**Formation energy, volume per atom and density of crystals that contain molybdenum**

Calculations with SevenNet-l3i5, performed in SevenNet, provide the formation energy, volume per atom and density of the 9 crystals that contain molybdenum gathered in the following table. The column for mean atomic mass is derived from the chemical formula rather than from the calculations.

```
crystal	structure	formation energy (eV/atom)	volume per atom (Å³)	density (g/cm³)	mean atomic mass (u)
HfMoSi	Pnma	-0.73	16.656	10.05	100.84
Fe2MoB4	Immm	-0.42	8.325	7.15	35.84
NbMoCN	R3m	-0.36	10.856	8.22	53.72
WMoN2	Pmma	-0.33	10.226	12.50	76.95
Ta2W2Mo2As5P	Cm	-0.30	16.732	10.97	110.59
Al2Mo	CdI2 type	-0.22	15.228	5.45	49.97
NbW4MoC6	Cm	-0.19	10.681	12.91	83.02
ZrVMo2	P2/m	0.08	16.660	8.32	83.52
TaWMo2As4	P-6m2	0.27	20.502	8.67	107.05
```

Of all entries, TaWMo2As4 shows the largest volume per atom and Fe2MoB4 the smallest. In most cases, a crystal with a higher mean atomic mass than another also has a larger volume per atom.

Among the departures from this tendency is WMoN2. Its mean atomic mass of 76.95 u exceeds the 49.97 u of Al2Mo, whereas its volume per atom (10.226 Å³) is smaller than the 15.228 Å³ found for Al2Mo. The crystals NbW4MoC6 and ZrVMo2 have nearly the same mean atomic mass, 83.02 u and 83.52 u, yet their volumes per atom differ clearly, at 10.681 Å³ and 16.660 Å³.